# Crystals with the rock-salt structure, calculated volumes per atom

The following table contains calculated volumes per atom for 11 crystals with the rock-salt structure. The calculations used revPBE as implemented in the unnamed code. Values of the mean atomic mass were not calculated but follow from the composition stated in the formula.

| crystal | volume per atom (Å³) | mean atomic mass (u) |
|---|---|---|
| LaTe | 34.8 | 133.3 |
| BaS | 34.2 | 84.7 |
| LaSe | 29.0 | 108.9 |
| LaP | 28.2 | 84.9 |
| LaS | 25.9 | 85.5 |
| NaCl | 24.7 | 29.2 |
| BaO | 22.2 | 76.7 |
| ScS | 18.1 | 38.5 |
| SrO | 18.0 | 51.8 |
| CaO | 14.5 | 28.0 |
| ZrN | 12.3 | 52.6 |

In general, the mean atomic mass is higher where the volume per atom is larger. Although NaCl has a larger volume per atom than ZrN (24.7 Å³ and 12.3 Å³), its mean atomic mass of 29.2 u is lower than the 52.6 u of ZrN. The 4 crystals that contain lanthanum have a mean volume per atom of 29.5 Å³, the others a mean of 20.6 Å³. The series CaO 14.5 Å³, SrO 18.0 Å³, BaO 22.2 Å³ replaces one element by heavier members of its group, and the volume per atom grows at each step.